## Table of elastic constant C13, volume per atom and Poisson's ratio for crystals that contain tellurium

The table lists the elastic constant C13, volume per atom and Poisson's ratio of 10 crystals that contain tellurium, all calculated with PET-OMat-S+D3(BJ) in UPET.

```
crystal,structure,C13 (GPa),volume per atom (Å³),Poisson's ratio
In2TeSe,P3m1,15.3,32.160,0.28
W2Mo2Te3Se5,P3m1,17.3,21.502,0.24
Bi2TeSeS,R3m,23.5,29.009,0.28
ZnCdTe2,P3m1,28.2,31.387,0.34
Zn2TeSe,R3m,32.2,25.423,0.31
Hg3TeSeS,P3m1,32.8,30.107,0.38
Mg3TeSe2,I-4m2,39.7,28.099,0.37
Zn6TeS5,P31m,40.1,20.763,0.32
Cd4Te2SeS,P-42m,41.1,30.652,0.38
GaAuTe2,I-42d,44.4,29.869,0.34
```

In most cases, a higher elastic constant C13 went with a higher Poisson's ratio. One counterexample was GaAuTe2, whose elastic constant C13 of 44.4 GPa was higher than that of Hg3TeSeS, at 32.8 GPa. Its Poisson's ratio, 0.34, was nevertheless lower than the 0.38 found for Hg3TeSeS. Although Zn2TeSe and Hg3TeSeS were almost equal in elastic constant C13 (32.2 GPa and 32.8 GPa), their Poisson's ratio was not: 0.31 for Zn2TeSe and 0.38 for Hg3TeSeS.